The ionisation energy, surface energy and mean nearest-neighbour distance given here for 11 films that contain tin come from LDA calculations in CP2K.

<table>
<tr><th>crystal</th><th>crystal structure</th><th>film</th><th>ionisation energy (eV)</th><th>surface energy (J/m²)</th><th>mean nearest-neighbour distance (Å)</th></tr>
<tr><td>CaSnO3(10-11)</td><td>R-3</td><td>18.2 Å</td><td>5.20</td><td>1.56</td><td>2.058</td></tr>
<tr><td>CdSnAs2(11-20)</td><td>R-3m</td><td>4.0 Å</td><td>5.18</td><td>0.49</td><td>2.510</td></tr>
<tr><td>GeSn2C(11-20)</td><td>R3m</td><td>7.8 Å</td><td>4.33</td><td>0.78</td><td>2.238</td></tr>
<tr><td>SnSe(110)</td><td>rock salt</td><td>12.6 Å</td><td>4.62</td><td>0.42</td><td>2.762</td></tr>
<tr><td>SnSO(001)</td><td>P2_13</td><td>5.7 Å</td><td>6.00</td><td>0.54</td><td>2.144</td></tr>
<tr><td>Si2Ge2SnC(100)</td><td>Imm2</td><td>3.6 Å</td><td>4.99</td><td>0.83</td><td>2.100</td></tr>
<tr><td>SnPbTeS(11-20)</td><td>R3m</td><td>6.5 Å</td><td>4.62</td><td>0.50</td><td>2.688</td></tr>
<tr><td>Ge2SnN4(010)</td><td>P2_1/m</td><td>8.0 Å</td><td>5.99</td><td>2.09</td><td>1.808</td></tr>
<tr><td>SnS(010)</td><td>Pnma</td><td>8.1 Å</td><td>5.20</td><td>0.57</td><td>2.525</td></tr>
<tr><td>SnSiO4(010)</td><td>Cmmm</td><td>16.1 Å</td><td>7.62</td><td>1.54</td><td>1.828</td></tr>
<tr><td>MgSnO3(0001)</td><td>R-3</td><td>4.7 Å</td><td>5.65</td><td>1.17</td><td>1.939</td></tr>
</table>

The mean nearest-neighbour distance mostly falls as the ionisation energy rises, being smaller in crystals whose ionisation energy is higher. SnS(010) and Si2Ge2SnC(100) run against the tendency. SnS(010) has the higher ionisation energy, 5.20 eV against 4.99 eV, yet the larger mean nearest-neighbour distance, 2.525 Å against 2.100 Å. Likewise, the ionisation energy of SnSO(001) is higher than that of CaSnO3(10-11) (6.00 eV against 5.20 eV), while its mean nearest-neighbour distance is larger (2.144 Å against 2.058 Å). Averaged over the 4 crystals that contain oxygen, the ionisation energy is 6.12 eV. Over the others it is 4.99 eV.